**Elastic constant C11, longitudinal speed of sound, shear modulus and elastic constant C13 for a set of crystals of space group P3m1**

This file holds elastic constant C11, longitudinal speed of sound, shear modulus and elastic constant C13 for 9 crystals of space group P3m1. The values come from MACE-MPA-0 calculations run in MACE 0.3.16.

| crystal | C11 (GPa) | longitudinal speed of sound (km/s) | shear modulus (GPa) | C13 (GPa) |
|---|---|---|---|---|
| TiVMo2N4 | 582.45 | 9.007 | 175.1 | 240.1 |
| Al2Co2Cu | 195.68 | 5.690 | 48.4 | 60.7 |
| ZnBe3Se2S2 | 136.16 | 6.085 | 42.6 | 42.0 |
| Be2CdHgS4 | 80.79 | 4.446 | 23.9 | 43.6 |
| Ta2Nb3CN4 | 599.21 | 7.216 | 143.2 | 211.5 |
| AlGa3Sb3As | 88.15 | 4.215 | 26.7 | 27.9 |
| MgZn2HgO4 | 140.86 | 4.436 | 16.9 | 77.6 |
| Zn3Te2Se | 81.58 | 3.777 | 21.2 | 26.6 |
| Co3Ni4Cu | 329.46 | 5.830 | 84.2 | 101.7 |

The elastic constant C13 is highest for TiVMo2N4 and lowest for Zn3Te2Se. The values are 240.1 GPa and 26.6 GPa. Sorting by elastic constant C11 roughly sorts by elastic constant C13 too. Crystals with a higher elastic constant C11 mostly have a higher elastic constant C13. One exception is AlGa3Sb3As. It has a higher elastic constant C11 than Be2CdHgS4 (88.15 GPa against 80.79 GPa), but its elastic constant C13 is lower (27.9 GPa against 43.6 GPa).